Point defects in crystals that contain tellurium compared by defect formation energy, outward shift of the neighbours and maximum shift of a host atom

This table gives calculated values of the defect formation energy, outward shift of the neighbours and maximum shift of a host atom for 17 point defects in crystals that contain tellurium, obtained with PBE in GPAW.

| crystal | crystal structure | defect | defect formation energy (eV) | mean outward shift of neighbours (Å) | max. shift of a host atom (Å) |
|---|---|---|---|---|---|
| Y2Te2S | – | Y vacancy, sheet, cell of 34 atoms | 4.6 | -0.09 | 1.267 |
| Zn2TeSe | P3m1 | Se vacancy (site 1 of 3), cell of 35 atoms | 3.2 | 0.01 | 1.017 |
| Zn5HgTeS5 | P3m1 | S vacancy (site 1 of 5), cell of 35 atoms | 3.6 | -0.03 | 0.772 |
| LiInTe2 | I-42d | Te vacancy, cell of 31 atoms | 1.7 | 0.02 | 0.758 |
| Be2Cd2TeS3 | P3m1 | Cd-on-Be antisite (site 1 of 2), cell of 32 atoms | 0.1 | 0.25 | 0.377 |
| Ge2SnTe3 | Cm | Ge vacancy (site 1 of 2), cell of 23 atoms | 0.5 | 0.07 | 0.353 |
| GeBi2Te4 | – | Bi-on-Ge antisite, sheet, cell of 28 atoms | -0.3 | 0.20 | 0.195 |
| Ge3TeSeS | Cm | Te-on-S antisite, −1.5% biaxial strain in the (11-20) plane, cell of 24 atoms | 0.5 | 0.19 | 0.193 |
| PtTeSe | – | Te vacancy (site 1 of 3), sheet, cell of 35 atoms | 1.9 | 0.11 | 0.187 |
| B2TeS2 | – | S vacancy, sheet, cell of 34 atoms | 3.7 | 0.13 | 0.178 |
| Bi2Te2Se | – | Bi-on-Se antisite, sheet, cell of 35 atoms | 1.9 | 0.09 | 0.151 |
| ReTeS | F-43m | Re-on-S antisite, cell of 24 atoms | 5.2 | -0.07 | 0.127 |
| Li2AlGaTe4 | I-4 | Li-on-Ga antisite, cell of 32 atoms | 1.3 | 0.09 | 0.124 |
| FeTe | NiAs type | Te vacancy, cell of 31 atoms | 2.1 | 0.03 | 0.106 |
| TeSe5 | P1 | Se-on-Te antisite, cell of 30 atoms | 0.0 | -0.07 | 0.083 |
| GaTe | – | Ga-on-Te antisite, sheet, cell of 36 atoms | 2.8 | 0.05 | 0.080 |
| SrCaTeS | R3m | Sr-on-Ca antisite, cell of 28 atoms | -0.1 | 0.07 | 0.075 |

Of the crystals listed, the Y vacancy in Y2Te2S has the largest maximum shift of a host atom, 1.267 Å, and the Sr-on-Ca antisite in SrCaTeS has the smallest, 0.075 Å. The table shows no clear relation between defect formation energy and maximum shift of a host atom.

The defects are neutral, and their energies refer to atoms exchanged with the pure elements.